Crystals of space group Cmcm: lattice parameter c, shear modulus and lattice parameter b

The table lists lattice parameter c, shear modulus and lattice parameter b for 6 crystals of space group Cmcm, calculated with LDA in VASP.

```
crystal,c (Å),shear modulus (GPa),b (Å)
LiAgS,7.055,10,6.42
VAlO4,5.774,73,7.98
VGaO4,5.964,61,8.10
B3P2N,6.766,60,5.12
Ag2Se,7.101,12,7.80
AgAuS,7.266,14,7.00
```

- Crystals with a higher shear modulus mostly have a smaller lattice parameter c.
- AgAuS and LiAgS deviate from this tendency. AgAuS has the higher shear modulus of the two (14 GPa against 10 GPa), yet its lattice parameter c is larger than that of LiAgS (7.266 Å against 7.055 Å).
- The highest shear modulus in the table belongs to VAlO4 (73 GPa), the lowest to LiAgS (10 GPa).